The table lists ionisation energy, electron affinity and minimum direct gap for 6 films with (11-20) faces that contain tin. All values were calculated with PBE in ABINIT.

```
crystal            crystal structure             film  ionisation energy (eV)  electron affinity (eV)  minimum direct gap (eV)
SiSnC2(11-20)                    R3m           10.0 Å                    4.98                   4.578                      0.6
BaSnF6(11-20)                    R-3           11.4 Å                    9.20                   4.182                      5.0
ScTaPd2Sn2(11-20)                R3m            4.5 Å                    4.14                   3.918                      0.3
SnPb4S5(11-20)                  R-3m            8.4 Å                    4.46                   3.269                      1.2
Si2GeSn(11-20)                   R3m  4.1 Å, H-capped                    5.04                   3.111                      2.0
Si5Sn(11-20)                    P3m1  4.0 Å, H-capped                    5.11                   3.045                      2.1
```

A higher ionisation energy mostly goes with a larger minimum direct gap. Compare SiSnC2(11-20) and SnPb4S5(11-20). For SiSnC2(11-20), the ionisation energy is 4.98 eV, for SnPb4S5(11-20) it is 4.46 eV. So the ionisation energy of SiSnC2(11-20) is higher. But the minimum direct gap of SiSnC2(11-20), 0.6 eV, is smaller than that of SnPb4S5(11-20), 1.2 eV. BaSnF6(11-20) has the highest ionisation energy in the table, 9.20 eV. The lowest ionisation energy belongs to ScTaPd2Sn2(11-20), with 4.14 eV.